**Calculated transverse speed of sound and estimated Vickers hardness for crystals that contain germanium**

I ran MACE-MPA-0 calculations in MACE on 10 crystals that contain germanium to get their transverse speed of sound and estimated Vickers hardness. The table gives the results.

| crystal | structure | transverse speed of sound (km/s) | estimated Vickers hardness (GPa) |
|---|---|---|---|
| Si18GeSn | Cm | 4.0 | 6.74 |
| Si7Ge7SnC | R3m | 2.8 | 4.81 |
| GeSn3C2 | Cm | 2.2 | 4.42 |
| Si4Ge7Sn3 | R3m | 2.4 | 4.21 |
| SiGe5Sn4 | Imm2 | 2.0 | 3.02 |
| Ge3Sn | P-4m2 | 2.2 | 3.84 |
| Si5GeSnC5 | P3m1 | 4.2 | 11.29 |
| SiGe5N8 | R-3m | 5.2 | 24.20 |
| Si5GeSnC5 | Cm | 4.3 | 11.57 |
| Si4GeSn | Cm | 2.8 | 4.17 |

The transverse speed of sound ranges from 2.0 km/s for SiGe5Sn4 to 5.2 km/s for SiGe5N8. On the whole, the estimated Vickers hardness is higher where the transverse speed of sound is higher. Compare Si4GeSn with GeSn3C2: the first has the higher transverse speed of sound (2.8 km/s against 2.2 km/s) and still the lower estimated Vickers hardness (4.17 GPa against 4.42 GPa).

Keep in mind that calculations of this kind do not establish that the crystals can be made. Some exist only on paper.